**Table of electron affinity, ionisation energy, band gap and surface energy for films that contain hydrogen**

The table below lists 9 films that contain hydrogen with their electron affinity, ionisation energy, band gap and surface energy, all calculated with PBE in GPAW.

| crystal | crystal structure | film | electron affinity (eV) | ionisation energy (eV) | band gap (eV) | surface energy (J/m²) |
|---|---|---|---|---|---|---|
| RbH(001) | rock salt | 12.1 Å | 0.54 | 3.45 | 2.914 | 0.15 |
| K2HCl(11-20) | R-3m | 8.6 Å | 1.06 | 4.02 | 2.963 | 0.24 |
| BaSrH4(101) | P4/mmm | 14.1 Å | 2.78 | 4.03 | 1.252 | 0.25 |
| LiCuH2(110) | I-42d | 4.5 Å | 2.54 | 4.21 | 1.671 | 0.56 |
| Na4H3F(110) | P4/mmm | 4.8 Å | 0.99 | 4.27 | 3.277 | 0.21 |
| Rb2KScH6(110) | Fm-3m | 6.5 Å | 1.39 | 4.41 | 3.019 | 0.25 |
| SrCaH4(100) | Pmn2_1 | 5.6 Å | 1.18 | 4.43 | 3.245 | 0.57 |
| AlCuH4(100) | Cmmm | 5.9 Å | 4.10 | 4.72 | 0.625 | 0.74 |
| NaLiSiH6(110) | F-43m | 5.0 Å | 2.74 | 4.94 | 2.200 | 0.33 |

There is a general tendency for the surface energy to be higher in crystals whose electron affinity is larger. Not every pair follows this. Although BaSrH4(101) has a larger electron affinity than SrCaH4(100) (2.78 eV against 1.18 eV), its surface energy is lower (0.25 J/m² against 0.57 J/m²).